Computed formation energy, effective hole mass and minimum direct gap across crystals that contain antimony

Calculations with PBEsol in VASP give the formation energy, effective hole mass and minimum direct gap of 14 crystals that contain antimony, collected in the table below.

| crystal | formation energy (eV/atom) | hole mass (mₑ) | minimum direct gap (eV) |
|---|---|---|---|
| Al2B4Sb2As3P (Cm) | 0.09 | 0.25 | 0.49 |
| Al5InSb6 (Pmm2) | -0.10 | 0.17 | 1.03 |
| GaAlSb2 (Pmc2_1) | -0.10 | 0.12 | 0.44 |
| Ag3SbS3 (R3c) | -0.13 | 0.42 | 0.97 |
| AlIn2SbP2 (Imm2) | -0.18 | 0.10 | 0.30 |
| Cu3SbS3 (R3c) | -0.21 | 0.72 | 1.17 |
| Al2SbAs (F-43m) | -0.23 | 0.19 | 0.45 |
| Al6Sb3As2P (Pm) | -0.25 | 0.22 | 0.50 |
| ZrIrSb (half-Heusler) | -0.98 | 0.36 | 1.82 |
| BiSbO3 (R-3) | -1.28 | 1.25 | 2.28 |
| CsRbTlSbCl6 (F-43m) | -1.39 | 0.13 | 1.18 |
| Rb3Sb2Cl9 (P321) | -1.43 | 0.81 | 2.36 |
| Na2BiSbO4 (C2) | -1.50 | 0.90 | 0.98 |
| VBi2SbO8 (I-4) | -1.70 | 1.20 | 2.22 |

As a rule, minimum direct gap and effective hole mass rise together in this table. The tendency has exceptions, among them ZrIrSb and Na2BiSbO4. Although the minimum direct gap of ZrIrSb is larger, at 1.82 eV against 0.98 eV, its effective hole mass is smaller: 0.36 mₑ against 0.90 mₑ.